The table below lists the minimum direct gap and effective hole mass of 9 crystals of three elements, calculated with PBEsol in SIESTA 5.4.2. Before these calculations, all structures had been relaxed with r2SCAN. The mean atomic mass in the table is not a calculated result. It follows directly from the formula.

| crystal | structure | minimum direct gap (eV) | mean atomic mass (u) | hole mass (mₑ) |
|---|---|---|---|---|
| Ca3SiSe | Imma | 0.429 | 45 | 0.614 |
| VCoSi | half-Heusler | 1.042 | 46 | 0.688 |
| Si4Ge5Sn | I-4 | 1.204 | 59 | 0.123 |
| Ga2CdS4 | spinel | 1.619 | 54 | 0.693 |
| Ga3AlN4 | Pm | 2.491 | 37 | 0.603 |
| ZnSiO3 | Imm2 | 2.651 | 28 | 0.965 |
| YTaO4 | P-4m2 | 2.719 | 56 | 1.334 |
| Y2HfO5 | Cmcm | 4.394 | 55 | 1.619 |
| La2Si2O7 | P2_1/m | 4.875 | 41 | 1.886 |

A larger effective hole mass tends to come with a larger minimum direct gap in this table. Ca3SiSe and Si4Ge5Sn go against this: Ca3SiSe has an effective hole mass of 0.614 mₑ and Si4Ge5Sn one of 0.123 mₑ, but the minimum direct gap is 0.429 eV for Ca3SiSe and 1.204 eV for Si4Ge5Sn, so that of Ca3SiSe is smaller. The same break in the trend shows up for VCoSi and Ga3AlN4. Although VCoSi has the larger effective hole mass of the two (0.688 mₑ versus 0.603 mₑ), its minimum direct gap (1.042 eV) is smaller than that of Ga3AlN4 (2.491 eV). La2Si2O7 has the largest minimum direct gap in the table, at 4.875 eV, and Ca3SiSe the smallest, at 0.429 eV.